The table lists the volume per atom and Debye temperature of 9 crystals with the rock-salt structure. All values were calculated with MS2 in VASP.

| crystal | volume per atom (Å³) | elastic Debye temperature (K) |
|---|---|---|
| SnSb | 27.99 | 222.73 |
| PbS | 26.03 | 232.75 |
| InN | 12.49 | 482.44 |
| HfC | 12.27 | 559.90 |
| ScN | 11.38 | 926.22 |
| TaC | 11.00 | 584.72 |
| TaN | 10.54 | 420.57 |
| TiN | 9.49 | 955.29 |
| GaN | 9.30 | 719.36 |

The volume per atom and the Debye temperature tend to move in opposite directions. A larger volume per atom usually goes with a lower Debye temperature. HfC and TaN break the pattern. The volume per atom is 12.27 Å³ for HfC and 10.54 Å³ for TaN. The Debye temperature is 559.90 K for HfC and 420.57 K for TaN, so that of HfC is higher.

The lowest Debye temperature belongs to SnSb (222.73 K). The highest belongs to TiN (955.29 K). The mean Debye temperature is 700.78 K for the 5 crystals that contain nitrogen. It is 400.02 K for the remaining ones.